For 15 crystals of space group P-4m2 that contain tellurium, lattice parameter a and band gap were calculated with LDA in CP2K 2026.2 and are tabulated below.

```
crystal      a (Å)  band gap (eV)
ZnSnTe2     4.3867          0.000
ZnPbTe2     4.4407          0.000
Zn2TeS      4.0179          0.865
CrCuTe2     4.2050          0.000
Cd2TeSe     4.4221          0.344
ZnCdTe2     4.3946          0.906
Zn6Te3SeS2  4.0527          0.881
Mg4Te3Se    4.4621          2.009
Hg2TeS      4.3572          0.000
MgCdTe2     4.5603          1.392
Cd2TeS      4.3391          0.359
ZnCd3Te4    4.4765          0.774
Cd3HgTe4    4.5700          0.300
Hg4Te3Se    4.5209          0.000
HgZnTe2     4.4085          0.217
```

In the series Zn2TeS 0.865 eV, Cd2TeS 0.359 eV, Hg2TeS 0.000 eV, the band gap decreases with each step down the group. The band gap and the lattice parameter a show no clear relation in this table. Crystals that contain mercury (4 in all) average 0.129 eV in band gap, against 0.685 eV for the remaining ones.